For 11 point defects in crystals that contain arsenic, the density of states near the Fermi level, change in volume per atom and distance to the site's neighbours were calculated with PBEsol using Quantum ESPRESSO, and the results are collected in the following table.

| crystal | crystal structure | defect | DOS within 0.4 eV of the Fermi level (states/eV per atom) | change in volume (%) | mean distance to neighbours (Å) |
|---|---|---|---|---|---|
| NiAs2 | Pnnm | 25% Al | 0.4 | 5.828 | 2.535 |
| BaRh2As2 | I4/mmm | Pb-doped, cell of 25 atoms | 0.6 | 2.143 | 2.684 |
| B4AsN3 | P3m1 | 8.33% C | 0.1 | 2.004 | 1.617 |
| BaTi2As2O | P4/mmm | F-doped, cell of 24 atoms | 0.6 | 1.241 | 2.104 |
| Nb2AsC | P6_3/mmc | 12.5% N | 0.4 | -0.222 | 2.205 |
| TaNb3As2P2 | Cm | 25% S | 0.3 | -0.334 | 2.524 |
| MnRhAs | P-62m | 11.1% Cu | 0.5 | -0.339 | 2.431 |
| Rh4SbAs | R-3m | 25% P | 0.4 | -1.120 | 2.409 |
| CaFe2As2 | I4/mmm | P-doped, cell of 25 atoms | 0.6 | -1.216 | 2.166 |
| Nb3AsP2 | Cm | 16.7% C | 0.3 | -1.948 | 2.396 |
| ScAlInAs3 | P3m1 | 16.7% C | 0.4 | -8.249 | 2.396 |

Within this set, the change in volume per atom of a crystal gives little indication of its distance to the site's neighbours.